# Effective electron mass, effective hole mass and minimum direct gap computed for crystals of four elements

The effective electron mass, effective hole mass and minimum direct gap given here for 6 crystals of four elements are results of WC calculations carried out with SIESTA. The crystal structures were relaxed with HSE06 before these calculations. Unlike the other values, the mean atomic mass is obtained from the formula alone.

| crystal | structure | electron mass (mₑ) | hole mass (mₑ) | mean atomic mass (u) | minimum direct gap (eV) |
|---|---|---|---|---|---|
| MgCu2GeSe4 | I-4 | 0.1 | 0.201 | 67 | 0.3 |
| Mg2Zn3TeSe4 | R3m | 0.1 | 0.414 | 69 | 0.6 |
| BaTiAl2O6 | R32 | 1.0 | 1.008 | 34 | 1.8 |
| BaZrAl2O6 | R32 | 1.0 | 1.027 | 38 | 3.1 |
| BaHfAl2O6 | R32 | 0.6 | 1.044 | 47 | 3.2 |
| ScZrTaO6 | P4_2nm | 1.4 | 1.971 | 46 | 3.3 |

The order of the crystals by effective hole mass is identical to their order by minimum direct gap, without exception. The largest minimum direct gap in the table is found for ScZrTaO6 (3.3 eV), the smallest for MgCu2GeSe4 (0.3 eV). Along BaTiAl2O6 1.8 eV, BaZrAl2O6 3.1 eV, BaHfAl2O6 3.2 eV, where only one element changes down a group, the minimum direct gap increases at every step.

It cannot be concluded from these calculations that all of the crystals can be made. Several exist only on paper.